The values in the following table are the bulk modulus and transverse speed of sound of 13 crystals of space group Cmcm. I obtained them from PET-OMAD-S calculations carried out in UPET. The column of mean atomic mass needs no calculation, since the formula fixes it.

| crystal | bulk modulus (GPa) | transverse speed of sound (km/s) | mean atomic mass (u) |
|---|---|---|---|
| K2AuBi | 15.90 | 1.07 | 121.0 |
| RbAg2I3 | 11.22 | 1.10 | 113.7 |
| InI | 18.67 | 1.30 | 120.9 |
| RbCuS2 | 17.99 | 1.35 | 53.3 |
| Cs2InAgBr3Cl3 | 26.59 | 1.59 | 83.5 |
| Ca2AuN | 62.04 | 2.35 | 72.8 |
| LiNbO3 | 73.20 | 2.69 | 29.6 |
| WO3 | 164.60 | 3.15 | 58.0 |
| MoO3 | 109.56 | 3.37 | 36.0 |
| Zr3AlN | 124.14 | 3.52 | 62.9 |
| YVAl6 | 89.88 | 4.06 | 37.7 |
| LiTi2N3 | 132.47 | 4.45 | 24.1 |
| TiSi2 | 132.58 | 4.90 | 34.7 |

- Of the crystals listed, TiSi2 has the highest transverse speed of sound, 4.90 km/s, and K2AuBi the lowest, 1.07 km/s.
- A higher bulk modulus mostly goes with a higher transverse speed of sound in this table.
- WO3 has a higher bulk modulus than YVAl6 (164.60 GPa against 89.88 GPa), yet its transverse speed of sound is lower: 3.15 km/s against 4.06 km/s.